Computed Poisson's ratio and longitudinal speed of sound across crystals that contain nickel

So far, 15 crystals that contain nickel have been calculated with PET-OMat-S in UPET, and their Poisson's ratio and longitudinal speed of sound are listed in the table. As for the mean atomic mass, it is given by the formula rather than computed.

| crystal | structure | Poisson's ratio | mean atomic mass (u) | longitudinal speed of sound (km/s) |
|---|---|---|---|---|
| ZnGa4Ni | C2/m | 0.347 | 67 | 4.0 |
| Ni2HgSi | P4/mmm | 0.365 | 87 | 4.2 |
| Ni2Pt2SiGe | P4mm | 0.381 | 101 | 4.5 |
| Ni2Ir2SiGe3 | Pm | 0.304 | 93 | 4.8 |
| NiPtAs4 | P2_1/c | 0.291 | 92 | 4.8 |
| Fe5Co2Ni3 | P2/m | 0.332 | 57 | 5.3 |
| Zr2HfAl3Ni3 | Amm2 | 0.308 | 69 | 5.4 |
| CoNi4 | C2/m | 0.288 | 59 | 6.0 |
| Al2CoNi | Pmma | 0.366 | 43 | 6.2 |
| Al2NiRh | P4/mmm | 0.313 | 54 | 6.2 |
| MgNi3C | Pm-3m | 0.331 | 42 | 6.5 |
| Al3NiRhRu | P4mm | 0.261 | 57 | 6.6 |
| V12FeCoNi2 | Fm-3 | 0.295 | 53 | 6.7 |
| Al3NiRu | I4mm | 0.261 | 48 | 6.8 |
| TiNiSi4 | R-3m | 0.276 | 36 | 7.1 |

The highest longitudinal speed of sound in the table belongs to TiNiSi4, at 7.1 km/s, and the lowest to ZnGa4Ni, at 4.0 km/s. In general, the longitudinal speed of sound is lower where the mean atomic mass is higher, with some exceptions. The trend does not hold for Ni2Ir2SiGe3 and ZnGa4Ni. Although Ni2Ir2SiGe3 has the higher mean atomic mass (93 u against 67 u), its longitudinal speed of sound is higher: 4.8 km/s against 4.0 km/s.